The band gap, surface energy and work function of 19 films with (11-20) faces were calculated with PBE, using VASP 6.6.1, and are collected in the table.

\begin{tabular}{lrrrrr}
\hline
crystal & crystal structure & film & band gap (eV) & surface energy (J/m²) & work function (eV) \\
\hline
CoAuAs2(11-20) & P-3m1 & 7.7 Å & 0.000 & 0.64 & 4.875 \\
Ni2SeS(11-20) & P-6m2 & 7.1 Å & 0.000 & 0.16 & 4.849 \\
NiPd(11-20) & WC type & 8.1 Å & 0.000 & 1.53 & 4.668 \\
PtSb(11-20) & NiAs type & 10.6 Å & 0.000 & 0.64 & 4.616 \\
Cu3AgPt(11-20) & R3m & 8.2 Å & 0.000 & 1.36 & 4.457 \\
Al2CuAg(11-20) & R3m & 7.2 Å & 0.000 & 0.98 & 4.268 \\
InAu2SnSb2(11-20) & R3m & 4.8 Å & 0.000 & 0.34 & 4.241 \\
FeCo(11-20) & WC type & 6.2 Å & 0.000 & 2.06 & 4.234 \\
WMoC(11-20) & R3m & 6.0 Å & 0.000 & 3.22 & 4.057 \\
In3Ag5(11-20) & P-3m1 & 6.2 Å & 0.000 & 0.49 & 4.038 \\
TiNb3N4(11-20) & P-6m2 & 5.9 Å & 0.000 & 2.66 & 3.978 \\
CaGa2(11-20) & P6/mmm & 8.6 Å & 0.000 & 0.96 & 3.908 \\
Li3GaIn(11-20) & R3m & 6.9 Å & 0.000 & 0.67 & 3.858 \\
ZrTe(11-20) & WC type & 11.4 Å & 0.000 & 1.05 & 3.639 \\
Li3ZnSn(11-20) & R3m & 9.1 Å & 0.000 & 0.62 & 3.597 \\
TiNbAlC(11-20) & P-6m2 & 6.2 Å & 0.000 & 2.52 & 3.413 \\
ZrMoN2(11-20) & P-6m2 & 5.5 Å & 0.000 & 0.94 & 3.290 \\
Ti2NCl(11-20) & P-6m2 & 6.0 Å & 0.000 & 0.94 & 3.210 \\
EuSnN2(11-20) & P3m1 & 3.8 Å & 0.000 & 0.63 & 3.020 \\
\hline
\end{tabular}

The surface energy of WMoC(11-20), 3.22 J/m², is the highest surface energy in the set. At the other end lies Ni2SeS(11-20), with 0.16 J/m². Sorting the crystals by surface energy does not produce any clear ordering in work function. Separating the 3 crystals that contain titanium from the others gives mean surface energy values of 2.04 J/m² and 1.02 J/m², respectively. For CoAuAs2(11-20) and EuSnN2(11-20), the surface energy is almost the same (0.64 J/m² versus 0.63 J/m²), whereas the work function differs distinctly (4.875 eV versus 3.020 eV).